## Computed surface energy and density of states near the Fermi level of films that contain germanium

We run PBEsol calculations in GPAW 26.7.0 on 13 films that contain germanium and collect their surface energy and density of states near the Fermi level in the table below.

```
crystal          crystal structure    film  surface energy (J/m²)  DOS within 0.2 eV of the Fermi level (states/eV per atom)
TiWGe(10-10)                 P-62m  18.2 Å                   2.35                                                       0.79
W2MoSi4Ge2(100)               Fmm2   9.2 Å                   2.30                                                       0.56
TaWSi2Ge2(010)                Amm2   7.0 Å                   2.20                                                       0.69
Pt3Ge(010)                    C2/m   7.8 Å                   2.04                                                       0.68
ZrHfSiGe(100)               Pmn2_1   3.8 Å                   1.94                                                       0.66
Ti2Si3Ge(100)                   C2   4.2 Å                   1.74                                                       0.65
PdPt5Ge3(010)                 Amm2   5.8 Å                   1.64                                                       0.53
TiGe2(010)                    Fddd  10.7 Å                   1.57                                                       0.52
MgScGe2(010)                  Amm2   8.1 Å                   1.23                                                       0.56
CoPdSiGe(001)                 P2_1  14.1 Å                   1.07                                                       0.47
SiGeC(11-20)                  P3m1   9.9 Å                   1.04                                                       0.26
NiGe(11-20)                   R-3m   8.4 Å                   0.98                                                       0.59
BaGe2(110)                I4_1/amd   5.0 Å                   0.54                                                       0.27
```

The table shows a clear tendency. Crystals whose density of states near the Fermi level is higher mostly have a surface energy that is higher too. One exception shows up with NiGe(11-20) and TiGe2(010): NiGe(11-20) has the higher density of states near the Fermi level (0.59 states/eV per atom against 0.52 states/eV per atom), and still its surface energy is lower, 0.98 J/m² against 1.57 J/m². The 3 crystals that contain tungsten have a mean surface energy of 2.28 J/m², and the others have one of 1.38 J/m².